Films that contain gallium: calculated electron affinity and ionisation energy

In this example we computed the electron affinity and ionisation energy of 7 films that contain gallium. Every calculation used LDA and was run in SIESTA. All structures had been relaxed with PBE before we ran the calculations described here.

```
crystal	crystal structure	film	electron affinity (eV)	ionisation energy (eV)
Na2LiGaAs2(110)	Cmce	4.6 Å	3.050	3.8
AlGa2As3(11-20)	P3m1	4.1 Å	3.730	5.5
Ga5As4P(11-20)	R3m	4.0 Å	3.832	5.5
GaAs(10-10)	wurtzite	14.0 Å	4.339	5.0
AlGa2Sb3(100)	Imm2	6.6 Å	4.665	4.8
GaBP2(100)	P-4m2	15.8 Å	4.770	4.8
Al2GaSb3(11-20)	P3m1	6.6 Å	4.798	4.9
```

Of all the crystals, Al2GaSb3(11-20) had the largest electron affinity (4.798 eV), while Na2LiGaAs2(110) had the smallest (3.050 eV). We also compared the electron affinity with the ionisation energy, but in this table the two showed no clear relation. Averaged over the 4 crystals that contain arsenic, the electron affinity was 3.738 eV. Averaged over the others, it was 4.744 eV.